### Computed distance to the site's neighbours and change in volume per atom for point defects in crystals that contain nitrogen

The table below gives the distance to the site's neighbours and change in volume per atom of 7 point defects in crystals that contain nitrogen, all calculated with SG4 in VASP.

```
crystal  crystal structure                      defect  mean distance to neighbours (Å)  change in volume (%)
LuYN2                P-3m1                     5.56% S                             2.59                 2.129
AlN               wurtzite  Br-doped, cell of 72 atoms                             2.45                 2.788
MoN                 P6_3mc                    12.5% Ir                             2.24                 1.164
Hf2CN4               P-3m1  Sn-doped, cell of 28 atoms                             2.09                 0.833
AlGa7N8               P3m1                     4.17% C                             1.95                 0.434
BN                wurtzite  As-doped, cell of 72 atoms                             1.83                 3.181
Y2CN2O2           P6_3/mmc  Si-doped, cell of 42 atoms                             1.58                 1.754
```

The distance to the site's neighbours ranges from 1.58 Å for Si-doped Y2CN2O2 up to 2.59 Å for LuYN2 with 5.56% S. Comparing change in volume per atom with distance to the site's neighbours across these crystals, I find no recognisable pattern.